The band gap and energy above the bulk of sheets that contain indium

Using SIESTA 5.4.2, the band gap and energy above the bulk of 8 sheets that contain indium were calculated with vdW-DF-cx. The results are set out in the table below.

| crystal | form | band gap (eV) | energy above the bulk (J/m²) |
|---|---|---|---|
| In2BiSb | 4 layers | 0.0 | 0.796 |
| In2Te3 | single layer | 0.0 | 0.435 |
| Zn2In2S5 | 2 layers | 0.0 | 0.930 |
| MgIn2Se4 | 2 layers | 0.5 | 0.288 |
| GaInSe2 | 3 layers | 0.8 | 0.250 |
| InSe | 2 layers | 1.0 | 0.298 |
| In4TeSeS2 | 2 layers | 1.1 | 0.292 |
| InTe | single layer | 1.7 | 0.286 |

- As a rule, though not always, the crystals whose energy above the bulk is higher are those whose band gap is smaller.
- Not every pair fits, however. For InSe and MgIn2Se4 the energy above the bulk is 0.298 J/m² and 0.288 J/m², and the band gap is 1.0 eV and 0.5 eV, so the higher energy above the bulk here goes with the larger band gap.
- Although MgIn2Se4 and InTe are almost alike in energy above the bulk (0.288 J/m² against 0.286 J/m²), they are clearly apart in band gap, with 0.5 eV and 1.7 eV.